## Calculated density, effective hole mass and mean nearest-neighbour distance of crystals that contain sulfur

The table gives the density, effective hole mass and mean nearest-neighbour distance calculated for 6 crystals that contain sulfur. The calculations were performed with the unnamed code at the PBE+D3(BJ) level.

```
crystal              density (g/cm³)  hole mass (mₑ)  mean nearest-neighbour distance (Å)
TiSn3SeS7 (Cm)                  4.43            0.66                               2.5043
Zr3Hf4TiS16 (P-3m1)             5.03            0.61                               2.5142
W3MoS4O4 (Cm)                   7.91            0.53                               2.1480
NbAsS4 (I-4)                    3.30            0.49                               2.3105
ZrHf3Se3S5 (Cm)                 6.22            0.26                               2.5730
GaInSeS (R3m)                   4.86            0.23                               2.5061
```

The highest density in the table is found for W3MoS4O4 (7.91 g/cm³), and the lowest for NbAsS4 (3.30 g/cm³). No clear relation between the mean nearest-neighbour distance and the density is apparent in this table.